Here are 8 crystals that contain caesium. The columns show band gaps. These are calculated values. The method is PBE, and the program is CP2K 2026.2. Before these calculations, the structures were relaxed. The method for that step was LDA. One column is not computed: the mean atomic mass. It is taken from the formula.

```json
[
  {"crystal": "CsRb3WSeO6 (P3)", "mean atomic mass (u)": 62, "band gap (eV)": 2.482},
  {"crystal": "CsTiTeSe (Pmm2)", "mean atomic mass (u)": 97, "band gap (eV)": 0.000},
  {"crystal": "Cs2TaNbO6 (P4/mmm)", "mean atomic mass (u)": 64, "band gap (eV)": 1.373},
  {"crystal": "Cs2RbTaO8 (I-42m)", "mean atomic mass (u)": 55, "band gap (eV)": 3.631},
  {"crystal": "Cs2TiIBrCl4 (I4mm)", "mean atomic mass (u)": 74, "band gap (eV)": 1.155},
  {"crystal": "Cs4WTeO6 (P3)", "mean atomic mass (u)": 78, "band gap (eV)": 2.255},
  {"crystal": "CsTlF3 (Fm-3m)", "mean atomic mass (u)": 79, "band gap (eV)": 1.707},
  {"crystal": "CsPt2Se3 (R-3m)", "mean atomic mass (u)": 127, "band gap (eV)": 1.001}
]
```

Cs2RbTaO8 has the largest band gap in the table, at 3.631 eV. CsTiTeSe has the smallest, at 0.000 eV. A larger band gap mostly goes with a lower mean atomic mass. The link is not strict. Not every pair fits. Cs4WTeO6 has the larger band gap, 2.255 eV compared with 1.373 eV for Cs2TaNbO6. Its mean atomic mass, 78 u, is higher than the 64 u of Cs2TaNbO6. The mean band gap is 2.435 eV for the 4 crystals that contain oxygen. It is 0.966 eV for the remaining ones.

A band gap calculated with PBE is usually smaller than the measured one.